Table of crystals that contain arsenic with their minimum direct gaps

Here are 11 crystals that contain arsenic with their minimum direct gaps. The values come from vdW-DF-cx calculations run in SIESTA. For the geometries, I used structures that had already been relaxed with PBEsol, a different method. The mean atomic mass is taken from the formula, not from any of the calculations.

| crystal | structure | mean atomic mass (u) | minimum direct gap (eV) |
|---|---|---|---|
| Al2AsP | Pmn2_1 | 39.96 | 1.6 |
| InAsO4 | P3_121 | 42.29 | 2.4 |
| CaAsCN | R3m | 35.25 | 1.5 |
| NaAs | P2_12_12_1 | 48.96 | 0.7 |
| AlGaIn2SbAs3 | Pmm2 | 84.11 | 0.2 |
| BAsO4 | I-4 | 24.95 | 4.8 |
| NaZnAs | P4/nmm | 54.43 | 0.6 |
| Al2Ga2As3P | Pm | 56.14 | 1.5 |
| Al2Ga2SbAs3 | Pm | 67.49 | 0.7 |
| RbKAs2F12 | P-1 | 31.40 | 5.2 |
| AlIn4As3P2 | I-4m2 | 77.30 | 0.5 |

There is a general tendency for the minimum direct gap to be smaller where the mean atomic mass is higher, with some exceptions. One exception is InAsO4 compared with CaAsCN: the mean atomic mass of InAsO4 is higher (42.29 u against 35.25 u), but its minimum direct gap is larger, at 2.4 eV against 1.5 eV. At the top end for minimum direct gap is RbKAs2F12 with 5.2 eV. At the bottom is AlGaIn2SbAs3 with 0.2 eV.